Maximum zone-centre phonon frequency without LO shift, Young's modulus, bulk modulus and formation energy for crystals that contain selenium

The table lists the maximum zone-centre phonon frequency without LO shift, Young's modulus, bulk modulus and formation energy of 13 crystals that contain selenium, calculated with PET-OMat-S in UPET 0.3.1.

```
crystal      structure  max. phonon at Γ, no LO shift (cm⁻¹)  Young's modulus (GPa)  bulk modulus (GPa)  formation energy (eV/atom)
Fe2TeSe          P-3m1                                 225.6                     78                  84                        0.03
Hg8Te3SeS4        P3m1                                 230.1                     34                  40                       -0.12
Bi2TeSe           R-3m                                 123.3                     41                  47                       -0.12
Cu8Se3S5          P3m1                                 308.5                     34                  79                       -0.16
Ge4Sn3Se7         C2/m                                 161.8                     71                  43                       -0.30
Cd6Te3Se2S        C2/m                                 158.9                     59                  52                       -0.36
LiNiSe2S2         P2/m                                 442.5                     50                  52                       -0.41
BeCd2Se3            Cc                                 451.3                     60                  52                       -0.65
Zn8Se3S5          P3m1                                 320.1                     80                  63                       -0.77
Hf2Pt2SeS7          Cm                                 353.8                     57                  42                       -0.89
Mg4Cd4Se3S5        R3m                                 362.8                     45                  50                       -0.98
ScAgSeS             Cc                                 335.2                     24                  51                       -1.06
Mg5TeSeS3          R3m                                 378.9                     46                  47                       -1.24
```

Crystals with a higher formation energy mostly have a lower maximum zone-centre phonon frequency without LO shift. LiNiSe2S2 goes against this tendency. Its formation energy is higher than that of ScAgSeS (-0.41 eV/atom against -1.06 eV/atom), yet its maximum zone-centre phonon frequency without LO shift is higher (442.5 cm⁻¹ against 335.2 cm⁻¹). Likewise, Hg8Te3SeS4 has a higher formation energy than Cd6Te3Se2S (-0.12 eV/atom against -0.36 eV/atom) but a maximum zone-centre phonon frequency without LO shift that is higher (230.1 cm⁻¹ against 158.9 cm⁻¹).